Calculated mean nearest-neighbour distance, surface energy, electron affinity and ionisation energy for films with (010) faces

This entry collects the mean nearest-neighbour distance, surface energy, electron affinity and ionisation energy of 13 films with (010) faces. All values come from PBEsol calculations run in GPAW.

```json
[
  {"crystal": "AlBN2(010)", "crystal structure": "Pmc2_1", "film": "20.1 Å", "mean nearest-neighbour distance (Å)": 1.66, "surface energy (J/m²)": 2.91, "electron affinity (eV)": 3.25, "ionisation energy (eV)": 5.287},
  {"crystal": "ZnCdSe2(010)", "crystal structure": "Pmc2_1", "film": "21.6 Å", "mean nearest-neighbour distance (Å)": 2.48, "surface energy (J/m²)": 0.34, "electron affinity (eV)": 4.48, "ionisation energy (eV)": 5.575},
  {"crystal": "Ga3SbAs2(010)", "crystal structure": "Cc", "film": "3.6 Å", "mean nearest-neighbour distance (Å)": 2.46, "surface energy (J/m²)": 0.47, "electron affinity (eV)": 3.67, "ionisation energy (eV)": 5.200},
  {"crystal": "GeSnTeSe(010)", "crystal structure": "Cm", "film": "10.4 Å", "mean nearest-neighbour distance (Å)": 2.69, "surface energy (J/m²)": 0.35, "electron affinity (eV)": 4.11, "ionisation energy (eV)": 4.581},
  {"crystal": "GaAlAs2(010)", "crystal structure": "Pmc2_1", "film": "13.8 Å", "mean nearest-neighbour distance (Å)": 2.44, "surface energy (J/m²)": 0.71, "electron affinity (eV)": 3.91, "ionisation energy (eV)": 5.115},
  {"crystal": "Al2In3As2P3(010)", "crystal structure": "Cm", "film": "8.2 Å", "mean nearest-neighbour distance (Å)": 2.42, "surface energy (J/m²)": 0.70, "electron affinity (eV)": 4.08, "ionisation energy (eV)": 5.292},
  {"crystal": "ZnCd3Te4(010)", "crystal structure": "Cm", "film": "11.3 Å", "mean nearest-neighbour distance (Å)": 2.69, "surface energy (J/m²)": 0.24, "electron affinity (eV)": 3.75, "ionisation energy (eV)": 5.318},
  {"crystal": "GaAgSeS(010)", "crystal structure": "Cc", "film": "12.3 Å", "mean nearest-neighbour distance (Å)": 2.38, "surface energy (J/m²)": 0.37, "electron affinity (eV)": 4.42, "ionisation energy (eV)": 5.750},
  {"crystal": "Si2GeC(010)", "crystal structure": "Cm", "film": "6.9 Å", "mean nearest-neighbour distance (Å)": 2.00, "surface energy (J/m²)": 0.78, "electron affinity (eV)": 4.40, "ionisation energy (eV)": 4.455},
  {"crystal": "LiAuTe4(010)", "crystal structure": "P2/c", "film": "8.8 Å", "mean nearest-neighbour distance (Å)": 2.68, "surface energy (J/m²)": 0.28, "electron affinity (eV)": 3.65, "ionisation energy (eV)": 4.289},
  {"crystal": "Al3As2P(010)", "crystal structure": "Imm2", "film": "11.9 Å", "mean nearest-neighbour distance (Å)": 2.39, "surface energy (J/m²)": 0.81, "electron affinity (eV)": 4.45, "ionisation energy (eV)": 5.448},
  {"crystal": "Na2CdCl4(010)", "crystal structure": "Pbam", "film": "5.9 Å", "mean nearest-neighbour distance (Å)": 2.60, "surface energy (J/m²)": 0.23, "electron affinity (eV)": 3.00, "ionisation energy (eV)": 6.989},
  {"crystal": "Ag2S(010)", "crystal structure": "Cmcm", "film": "10.4 Å", "mean nearest-neighbour distance (Å)": 2.40, "surface energy (J/m²)": 0.24, "electron affinity (eV)": 4.62, "ionisation energy (eV)": 5.740}
]
```

Crystals with a higher surface energy tend to have a smaller mean nearest-neighbour distance, though the trend is not strict. Compare GeSnTeSe(010) with Ag2S(010). The former has the higher surface energy, 0.35 J/m² against 0.24 J/m², but its mean nearest-neighbour distance is larger, 2.69 Å against 2.40 Å. GaAlAs2(010) is also an exception when set beside GaAgSeS(010), because its surface energy of 0.71 J/m² is higher than the 0.37 J/m² of GaAgSeS(010) while its mean nearest-neighbour distance of 2.44 Å is larger than the 2.38 Å of GaAgSeS(010). The 4 crystals that contain aluminium have a mean surface energy of 1.28 J/m², while the remaining ones average 0.37 J/m². No crystal here exceeds AlBN2(010) in surface energy, and none falls below Na2CdCl4(010), whose value of 0.23 J/m² compares with 2.91 J/m² for AlBN2(010).